I ran LDA calculations in FLEUR for 8 crystals that contain barium and collected their band gaps in the table below. Structural relaxation was done separately, with PBEsol, before the calculations reported here. Unlike the calculated columns, the mean atomic mass needs nothing beyond the formula.

```
crystal,band gap (eV),mean atomic mass (u)
BaSrIr2O6 (P4/mmm),0.0,71
BaAlAuH6 (F-43m),0.0,41
Ba2TiRuO6 (P4/mmm),0.0,52
BaAu2 (P6/mmm),0.0,177
BaLiP (P-6m2),0.6,58
BaLiP (P-62m),0.7,58
BaTe (rock salt),1.4,132
BaSrTi2O6 (Imm2),1.9,42
```

Mean atomic mass and band gap do not appear to be related in any obvious way here.

Measured band gaps are usually larger than those calculated with LDA. These calculations do not show whether all of these crystals can be made. Some of them exist only on paper.